The table below lists the elastic constant C11 and shear modulus of 12 crystals that contain rhodium, as calculated with PET-OMAD-S in UPET.

```
crystal	C11 (GPa)	shear modulus (GPa)
CuRh3 (P-6m2)	449	114.65
NiRh3 (P-6m2)	469	114.25
Al3NiRhRu (P4mm)	284	100.73
NbRhSi (half-Heusler)	278	83.85
YRh3C (Pm-3m)	324	79.84
NaRhO2 (R-3m)	271	67.48
LaRh3B (Pm-3m)	272	58.76
RhSb3 (Im-3)	177	51.06
BaRh2P2 (I4/mmm)	169	49.54
YAlRh3 (cubic perovskite)	295	40.37
In2Rh (antifluorite)	139	27.24
LiLa2Rh2 (P4/mbm)	79	18.36
```

The elastic constant C11 ranges from 79 GPa for LiLa2Rh2 to 469 GPa for NiRh3. On the whole, the shear modulus is higher where the elastic constant C11 is higher, though the tendency is not without exceptions. An exception is YAlRh3: its elastic constant C11 is higher than that of NaRhO2 (295 GPa against 271 GPa), yet its shear modulus is lower (40.37 GPa against 67.48 GPa). Likewise, YRh3C and Al3NiRhRu do not follow the pattern. The elastic constant C11 of YRh3C is higher than that of Al3NiRhRu (324 GPa and 284 GPa respectively), whereas its shear modulus is lower (79.84 GPa against 100.73 GPa).